Computed electron affinity, ionisation energy and band gap for films that contain oxygen

Here are the electron affinity, ionisation energy and band gap I calculated for 9 films that contain oxygen, using RPBE as implemented in SIESTA 5.4.2. The crystal structures themselves had been relaxed beforehand with PBEsol.

```
crystal        crystal structure    film  electron affinity (eV)  ionisation energy (eV)  band gap (eV)
InCu3O2(0001)               R-3m   6.5 Å                    3.62                     4.6           0.96
SiO2(100)                   P2_1  13.1 Å                    4.68                     6.3           1.67
NbVO5(010)                    Cm   9.3 Å                    4.66                     6.3           1.67
HfSnO4(010)               P2_1/m   5.2 Å                    3.78                     5.7           1.93
AlGaO3(11-20)                R3c   4.9 Å                    4.49                     6.6           2.13
HfTiO4(100)                 C2/m  15.1 Å                    3.37                     5.6           2.23
ZrO2(100)               P4_2/nmc   5.4 Å                    1.75                     4.3           2.57
NaScO2(11-20)               R-3m   4.7 Å                    1.07                     3.8           2.71
Al2O3(10-11)                R-3c   3.9 Å                    3.43                     6.9           3.47
```

SiO2(100) comes out with the largest electron affinity in the table (4.68 eV), and NaScO2(11-20) with the smallest electron affinity (1.07 eV). The band gap tends to move opposite to the electron affinity, in the sense that crystals whose electron affinity is larger mostly have a smaller band gap. Not every pair fits, though. AlGaO3(11-20) has an electron affinity of 4.49 eV and InCu3O2(0001) one of 3.62 eV, so AlGaO3(11-20) is the one with the larger electron affinity, and still its band gap of 2.13 eV is larger than the 0.96 eV of InCu3O2(0001). For HfTiO4(100) and Al2O3(10-11) the electron affinity is nearly the same, 3.37 eV against 3.43 eV, whereas the band gap differs markedly, 2.23 eV against 3.47 eV.